# Computed density of states near the Fermi level and work function for films with (110) faces

The table holds 12 films with (110) faces with their density of states near the Fermi level and work function, all calculated with optB86b-vdW using VASP. All geometries come from an earlier relaxation with PBEsol.

| crystal | crystal structure | film | DOS within 0.2 eV of the Fermi level (states/eV per atom) | work function (eV) |
|---|---|---|---|---|
| Li2MgTl(110) | Heusler | 4.7 Å | 0.490 | 3.5 |
| YAuPb(110) | – | 10 Å, Au at the surface | 0.511 | 3.9 |
| Ta2N(110) | I4_1/amd | 6.2 Å | 0.840 | 3.9 |
| NbWC2(110) | P4/mmm | 8.8 Å | 0.538 | 4.2 |
| LiAg2Sn(110) | Heusler | 9.3 Å | 0.289 | 4.3 |
| ZnAl2HgPd2(110) | – | 8 Å, Hg at the surface | 0.458 | 4.3 |
| AlCoCu(110) | half-Heusler | 3.9 Å | 1.012 | 4.5 |
| ZnAl2AgPd2(110) | – | 8 Å, Ag at the surface | 0.422 | 4.5 |
| ZnAl2GaPd2(110) | – | 8 Å, Ga at the surface | 0.445 | 4.6 |
| InN(110) | rock salt | 8.2 Å | 0.239 | 4.7 |
| Re2Si(110) | I4/mmm | 10.3 Å | 0.640 | 4.8 |
| MnCo(110) | CsCl type | 6.0 Å | 1.226 | 4.9 |

Sorting by the density of states near the Fermi level does not bring the work function into any recognisable order. Of all rows, MnCo(110) shows the largest work function, at 4.9 eV. The smallest work function belongs to Li2MgTl(110), at 3.5 eV.